Calculated volume per atom, density and formation energy of 7 crystals of space group P6_3mc (AM05, VASP). The formula alone gives the mean atomic mass. It is not a calculated result.

| crystal | mean atomic mass (u) | volume per atom (Å³) | density (g/cm³) | formation energy (eV/atom) |
|---|---|---|---|---|
| NbSiC2 | 36.3 | 12.13 | 4.96 | 0.156 |
| TaSiC2 | 58.3 | 12.15 | 7.96 | 0.128 |
| ZrSiC2 | 35.8 | 13.17 | 4.52 | 0.025 |
| TiSiC2 | 25.0 | 11.53 | 3.60 | -0.075 |
| SiC | 20.0 | 10.32 | 3.23 | -0.262 |
| LuAuGe | 148.2 | 19.44 | 12.66 | -0.797 |
| LuPdGe | 118.0 | 18.22 | 10.75 | -0.918 |

In most cases a crystal with a larger volume per atom also has a higher density. The trend does not hold for ZrSiC2 and NbSiC2. ZrSiC2 has the larger volume per atom, 13.17 Å³ against 12.13 Å³, but its density is lower, 4.52 g/cm³ against 4.96 g/cm³. The density follows from the mean atomic mass in u divided by the volume per atom in Å³, multiplied by 1.6605 to obtain g/cm³. The volume per atom ranges from 10.32 Å³ for SiC to 19.44 Å³ for LuAuGe.